# Crystals of space group P4/mmm that contain nitrogen with their computed lattice parameter a and Fermi velocity

Listed are 12 crystals of space group P4/mmm that contain nitrogen together with their lattice parameter a and Fermi velocity. The numbers come from calculations with revTPSS, run in VASP.

| crystal | a (Å) | mean Fermi velocity (×10⁵ m/s) |
|---|---|---|
| Hf2CN | 3.23 | 9.129 |
| ZrGeN2 | 3.23 | 7.064 |
| ZrHfN2 | 3.22 | 10.051 |
| ZrTiCN | 3.20 | 6.271 |
| ZrNbN2 | 3.18 | 8.369 |
| ZrTiN2 | 3.14 | 7.222 |
| TaNbN2 | 3.12 | 8.532 |
| HfMoN2 | 3.12 | 5.112 |
| NbRuN2 | 3.11 | 4.382 |
| NbVN2 | 3.06 | 4.523 |
| TiMoN2 | 3.03 | 5.355 |
| MoSiN2 | 3.02 | 5.966 |

The 3 crystals that contain molybdenum have a mean lattice parameter a of 3.06 Å. The others average 3.17 Å. The Fermi velocity mostly follows the lattice parameter a. Crystals whose lattice parameter a is larger generally show a higher Fermi velocity. ZrTiCN runs against this trend. Its lattice parameter a is larger than that of TaNbN2 (3.20 Å against 3.12 Å), yet its Fermi velocity is lower (6.271 ×10⁵ m/s against 8.532 ×10⁵ m/s).